Calculated with PBEsol in the unnamed plane-wave code, the maximum atomic spin moment, gap between filled and empty levels and distance to the site's neighbours of 7 point defects in crystals that contain aluminium are listed here.

| crystal | crystal structure | defect | max. spin moment of an atom (μB) | gap between filled and empty levels (eV) | mean distance to neighbours (Å) |
|---|---|---|---|---|---|
| Al3GaO6 | Cm | Pb-doped, cell of 30 atoms | 0.14 | 0.00 | 2.29 |
| CaAl2O4 | P2_1/m | 3.12% P | 0.36 | 0.66 | 2.24 |
| ScAlBi2O6 | R3 | Ge-doped, cell of 30 atoms | 0.17 | 0.26 | 2.19 |
| BaAl2O4 | P6_322 | 8.33% Pb | 0.18 | 0.28 | 2.13 |
| AlGa2InO6 | Cm | Zn-doped, cell of 40 atoms | 0.19 | 0.00 | 1.97 |
| ZnAlGaO4 | Imma | Li-doped, cell of 28 atoms | 0.10 | 0.00 | 1.97 |
| AlN | wurtzite | 4.17% C | 0.32 | 0.31 | 1.96 |

Where the maximum atomic spin moment is larger, the gap between filled and empty levels is mostly larger too. An exception is Zn-doped AlGa2InO6. Its maximum atomic spin moment, 0.19 μB, is larger than that of Ge-doped ScAlBi2O6, 0.17 μB, but its gap between filled and empty levels, 0.00 eV, is smaller than the 0.26 eV of Ge-doped ScAlBi2O6. For the 3 crystals that contain gallium, the gap between filled and empty levels averages 0.00 eV. The remaining crystals average 0.38 eV.